Crystals of space group P2_1, with calculated minimum direct gaps

This table gives the minimum direct gaps of 7 crystals of space group P2_1. The values come from PBEsol calculations run in SIESTA. A prior relaxation with PBE provided the structures for these calculations. The mean atomic mass is not a result of the calculations. It follows from the formula.

```
crystal,minimum direct gap (eV),mean atomic mass (u)
ZrHfO4,4.0,56
SiGeO4,4.0,27
SiGeN2O,3.6,29
CoAsP,0.4,55
LuNbO4,2.9,55
YTaO4,3.2,56
HfTiO4,2.5,48
```

No clear link between the minimum direct gap and the mean atomic mass appears in these data.